## Formation energy, volume per atom and density of states near the Fermi level of crystals that contain hafnium

This table lists the formation energy, volume per atom and density of states near the Fermi level of 7 crystals that contain hafnium. We calculate all values with AM05 in VASP 6.6.1.

\begin{tabular}{lrrrr}
\hline
crystal & structure & formation energy (eV/atom) & volume per atom (Å³) & DOS within 0.2 eV of the Fermi level (states/eV per atom) \\
\hline
Hf3TiN4 & Pm-3m & -1.852 & 10.9 & 0.4 \\
HfTa2C3 & P-3m1 & -0.800 & 11.3 & 0.3 \\
Hf2TaC3 & P-3m1 & -0.918 & 11.7 & 0.2 \\
Hf3Co3Si2Ge & P-6 & -0.833 & 14.2 & 0.7 \\
HfSi2 & Fddd & -0.655 & 15.6 & 0.3 \\
HfNb3 & P4/mmm & 0.031 & 18.6 & 1.5 \\
Hf2Sn2Pb3C3 & R3m & 0.991 & 21.1 & 0.5 \\
\hline
\end{tabular}

The table's largest volume per atom belongs to Hf2Sn2Pb3C3 (21.1 Å³), its smallest to Hf3TiN4 (10.9 Å³). In most cases, a crystal whose volume per atom is larger also has a higher formation energy. Hf2TaC3 breaks the pattern relative to HfTa2C3. Its volume per atom is larger (11.7 Å³ against 11.3 Å³), while its formation energy is lower (-0.918 eV/atom against -0.800 eV/atom).